The density, mean nearest-neighbour distance and minimum direct gap of crystals of space group P2_1/c that contain carbon

The values in the table were not taken from experiment but calculated with HSE06+D3(BJ) in the unnamed code: they gave the density, mean nearest-neighbour distance and minimum direct gap of 10 crystals of space group P2_1/c that contain carbon.

\begin{tabular}{lrrr}
\hline
crystal & density (g/cm³) & mean nearest-neighbour distance (Å) & minimum direct gap (eV) \\
\hline
TeH4CN2 & 2.49 & 1.186 & 4.228 \\
ZnH10C10N2F4 & 1.88 & 1.224 & 3.903 \\
HC2 & 1.46 & 1.192 & 3.195 \\
H3SeC4 & 2.26 & 1.213 & 3.302 \\
C5F4 & 1.96 & 1.331 & 4.073 \\
ZnH6C2 & 1.81 & 1.185 & 5.690 \\
HC5SIO & 2.71 & 1.387 & 1.792 \\
TeH3C4 & 2.85 & 1.239 & 2.628 \\
MgH6C2 & 1.22 & 1.214 & 4.916 \\
As2TeH4C & 3.36 & 1.594 & 1.869 \\
\hline
\end{tabular}

The largest minimum direct gap in the table belonged to ZnH6C2, at 5.690 eV, while HC5SIO had the smallest minimum direct gap, at 1.792 eV. As a rule, though not without exceptions, the crystals with the larger mean nearest-neighbour distance were those with the smaller minimum direct gap. This did not hold for C5F4 and HC2. Although the mean nearest-neighbour distance was larger for C5F4 (1.331 Å) than for HC2 (1.192 Å), the minimum direct gap of C5F4 (4.073 eV) was larger than that of HC2 (3.195 eV). Nearly equal mean nearest-neighbour distances did not mean similar minimum direct gaps: H3SeC4 and MgH6C2, at 1.213 Å and 1.214 Å, had minimum direct gaps of 3.302 eV and 4.916 eV.

Calculations of this kind did not show whether all of these crystals can be made, and some of them exist only on paper.